# Volume per atom and minimum direct gap of crystals that contain gallium

This section reports calculated volume per atom and minimum direct gap for 9 crystals that contain gallium. All values come from PBE calculations carried out in VASP.

| crystal | structure | volume per atom (Å³) | minimum direct gap (eV) |
|---|---|---|---|
| Al2Ga2InSb5 | Imm2 | 31.305 | 0.165 |
| GaIn4P5 | I-4m2 | 25.270 | 0.535 |
| Al3Ga2Sb5 | Cm | 30.161 | 0.582 |
| YGa2InN4 | Cm | 12.286 | 0.793 |
| ScGaAu2S4 | P-3m1 | 22.019 | 0.828 |
| YAl2Ga2N5 | Cm | 10.494 | 1.891 |
| AlGa5N6 | Cm | 11.572 | 2.055 |
| LiGaO2 | P6_3/mmc | 11.202 | 2.813 |
| Rb2KGaF6 | Fm-3m | 18.070 | 5.852 |

Taken as a whole, the table suggests that a smaller minimum direct gap usually accompanies a larger volume per atom. Rb2KGaF6 and YAl2Ga2N5 illustrate an exception: the volume per atom of Rb2KGaF6 (18.070 Å³) is larger than that of YAl2Ga2N5 (10.494 Å³), but the minimum direct gap of Rb2KGaF6 (5.852 eV) is larger than that of YAl2Ga2N5 (1.891 eV). The minimum direct gap ranges from 0.165 eV for Al2Ga2InSb5 up to 5.852 eV for Rb2KGaF6. Averaged over the 3 crystals that contain indium, the minimum direct gap is 0.498 eV. For the remaining crystals the average is 2.337 eV.